Here we look at 7 sheets that contain chlorine. For each one, the table gives the band gap, maximum atomic spin moment and ionisation energy, calculated with rVV10 using VASP 6.6.1.

| crystal | form | band gap (eV) | max. spin moment of an atom (μB) | ionisation energy (eV) |
|---|---|---|---|---|
| MnZnCl4 | single layer | 1.716 | 4.437 | 6.45 |
| CdNiCl4 | 2 layers | 1.351 | 1.475 | 7.17 |
| CoCl2 | 2 layers | 0.491 | 2.515 | 6.61 |
| MnCl3 | 2 layers | 0.368 | 3.643 | 6.62 |
| FeCl3 | single layer | 0.344 | 3.845 | 7.27 |
| TiGaCl6 | single layer | 0.311 | 0.696 | 5.66 |
| MnNiBr2Cl2 | 2 layers | 0.179 | 4.404 | 5.92 |

In this table, the maximum atomic spin moment and the band gap are not related in any clear way. The maximum atomic spin moment runs from 0.696 μB for TiGaCl6 up to 4.437 μB for MnZnCl4. A similar maximum atomic spin moment does not mean a similar band gap: MnZnCl4 and MnNiBr2Cl2 have 4.437 μB and 4.404 μB, but 1.716 eV and 0.179 eV.